# Calculated band gaps of crystals of space group C2/c

For 8 crystals of space group C2/c, the band gaps were calculated with PBEsol, using CP2K, and are collected in the table that follows. Before these calculations, the structures were relaxed with a different method, PBE. It should be kept in mind that the mean atomic mass follows from the formula alone and is not a computed result.

| crystal | mean atomic mass (u) | band gap (eV) |
|---|---|---|
| SiO2 | 20 | 5.4 |
| CaNiSi2O6 | 25 | 1.5 |
| Ca3Al2N4 | 26 | 2.4 |
| Li3Ni2SbO6 | 30 | 0.3 |
| SrNiSi2O6 | 30 | 1.4 |
| CdNiSi2O6 | 32 | 1.5 |
| LuTaO4 | 70 | 3.9 |
| RbBiO2 | 82 | 2.0 |

No consistent connection between the mean atomic mass and the band gap can be discerned in these data. For the 4 crystals that contain nickel, the mean band gap amounts to 1.2 eV, compared with 3.4 eV for the remainder of the table. The band gap is largest for SiO2, which reaches 5.4 eV, and smallest for Li3Ni2SbO6, which has 0.3 eV.